## Table of energy above the bulk, work function and density of states near the Fermi level for sheets that contain niobium

Here is what I got for 8 sheets that contain niobium. The table lists their energy above the bulk, work function and density of states near the Fermi level, all calculated with PBE+D3(BJ) in GPAW.

```
crystal            form  energy above the bulk (J/m²)  work function (eV)  DOS within 0.2 eV of the Fermi level (states/eV per atom)
NbO2           4 layers                         0.523                 7.1                                                       0.72
NbMo2S6    single layer                         0.613                 6.0                                                       0.45
NbSnS4     single layer                         0.424                 5.7                                                       0.46
ScNbSe4        2 layers                         0.566                 5.6                                                       0.17
NbSn2Se6   single layer                         0.417                 5.4                                                       0.23
TaNbPdSe6  single layer                         0.543                 5.2                                                       0.18
NbFeTe3        2 layers                         0.577                 4.7                                                       0.42
NbFeSe4    single layer                         0.511                 4.7                                                       0.27
```

As far as I can tell, the energy above the bulk doesn't follow the work function here, in either direction. The energy above the bulk ranges from 0.417 J/m² for NbSn2Se6 up to 0.613 J/m² for NbMo2S6.